# Computed maximum atomic spin moment and maximum gap near the Fermi level in point defects in crystals that contain chlorine

The following 6 point defects in crystals that contain chlorine are listed with their maximum atomic spin moment and maximum gap near the Fermi level, as calculated with PBE0 in the program VASP 6.6.1. Structural relaxation was done beforehand with PBEsol, a different method from that of the calculations themselves.

```
crystal   crystal structure                                                            defect  max. spin moment of an atom (μB)  max. gap near the Fermi level (eV)
MgAg6Cl8              Fm-3m                                      Ag vacancy, cell of 29 atoms                              0.10                               2.846
KNa4Cl5                Immm                                  H interstitial, cell of 31 atoms                              0.35                               4.459
Cs2TiCl6              Fm-3m                                         O-doped, cell of 36 atoms                              0.39                               3.040
NaCl              rock salt                                        Se-doped, cell of 54 atoms                              0.51                               3.369
KCl                    Immm  S-doped, −1% biaxial strain in the (110) plane, cell of 32 atoms                              0.51                               3.263
K2NaCl3               P-3m1                16.7% Se, +1.5% biaxial strain in the (0001) plane                              0.61                               2.787
```

Of the crystals in the table, K2NaCl3 with 16.7% Se has the largest maximum atomic spin moment at 0.61 μB, and the Ag vacancy in MgAg6Cl8 has the smallest, at 0.10 μB. No consistent pattern links the maximum atomic spin moment to the maximum gap near the Fermi level in these data. A mean maximum atomic spin moment of 0.49 μB is found for the 3 crystals that contain potassium, against 0.33 μB for all other entries.